### Crystals of 5 elements: bulk modulus, density, band gap and volume per atom

We used VASP with PBE to calculate the bulk modulus, density, band gap and volume per atom of 9 crystals of 5 elements. The table shows what came out.

| crystal | structure | bulk modulus (GPa) | density (g/cm³) | band gap (eV) | volume per atom (Å³) |
|---|---|---|---|---|---|
| Sr2CaMgC4O12 | Pm | 68.46 | 3.278 | 4.5 | 12.150 |
| Na4MgTe2BrCl | I4mm | 19.08 | 3.279 | 0.6 | 27.392 |
| SrLi2MgP2O8 | P-3 | 89.26 | 3.404 | 5.7 | 11.001 |
| Al3GaSb2AsP | Pm | 58.26 | 3.998 | 0.3 | 25.967 |
| Al4In2Sb4AsP | P3m1 | 48.86 | 4.388 | 0.0 | 29.343 |
| ScInSiGeO7 | P1 | 138.90 | 4.447 | 3.1 | 12.643 |
| LaYScAlO6 | R3 | 153.54 | 5.458 | 4.5 | 12.041 |
| NaTiAgWO6 | R3 | 115.17 | 6.424 | 1.7 | 11.853 |
| Ba4ZrHf2SnO12 | I4/mmm | 151.00 | 7.305 | 3.7 | 14.869 |

In general, the bulk modulus and the density go up together, although not in every case. One case that goes against this is Sr2CaMgC4O12 compared with Al4In2Sb4AsP. With a bulk modulus of 68.46 GPa against 48.86 GPa, Sr2CaMgC4O12 has the higher bulk modulus, but its density of 3.278 g/cm³ is lower than the 4.388 g/cm³ of Al4In2Sb4AsP. Of all the crystals in the table, Ba4ZrHf2SnO12 has the highest density (7.305 g/cm³) and Sr2CaMgC4O12 the lowest (3.278 g/cm³).

We should keep in mind that PBE usually underestimates band gaps compared with measurements. We should keep in mind that PBE usually overestimates volumes slightly, and so underestimates densities slightly.